## Table of crystals that contain europium with their mean nearest-neighbour distance, Young's modulus and bulk modulus

Calculations with PET-OMat-S, run in UPET, provide the mean nearest-neighbour distance, Young's modulus and bulk modulus of the 20 crystals that contain europium in the table below. Calculations of this kind do not show whether all of these crystals can be made, and some of them exist only on paper.

```
crystal,structure,mean nearest-neighbour distance (Å),Young's modulus (GPa),bulk modulus (GPa)
EuMnSb2,I4/mmm,2.996,50.1,17
NaEuInHg,P4/nmm,3.310,31.5,25
Eu2MnCrBi4,Imm2,3.121,55.3,33
EuPbTe2,R-3m,3.293,49.3,36
KEuAu2As2,P-3m1,2.850,50.7,41
SrEuGe4,I-4m2,2.756,28.7,44
BaEuAl8,Cmmm,2.810,69.5,54
BaEuSi4,P-3m1,2.673,76.9,55
EuAlGa3,I4mm,2.726,38.8,56
SrEuAl8,Cmmm,2.779,65.7,56
CaEuAl8,Cmmm,2.754,57.8,57
EuAl3Ga,I4mm,2.721,82.9,61
LaEuAl8,Cmmm,2.756,70.5,64
BaEuNi4P4,C2/m,2.427,77.5,72
EuSnN2,P3m1,2.171,52.3,83
EuPd2Ge2,P4/nmm,2.681,64.9,90
LaEuVPO8,I-4m2,1.783,92.0,96
EuCo3Ag2,P6/mmm,2.673,121.6,96
LaEuP2O8,I-4m2,1.709,108.2,104
EuMnO2,R-3m,2.370,112.3,110
```

The smallest mean nearest-neighbour distance belongs to LaEuP2O8 (1.709 Å), the largest mean nearest-neighbour distance to NaEuInHg (3.310 Å). In most cases, a crystal with a higher bulk modulus shows a smaller mean nearest-neighbour distance. The tendency does not hold for LaEuAl8 and BaEuSi4. Although LaEuAl8 has a higher bulk modulus (64 GPa against 55 GPa), its mean nearest-neighbour distance is larger than that of BaEuSi4 (2.756 Å against 2.673 Å). Each step down the group raises the mean nearest-neighbour distance, as the series CaEuAl8 2.754 Å, SrEuAl8 2.779 Å, BaEuAl8 2.810 Å shows.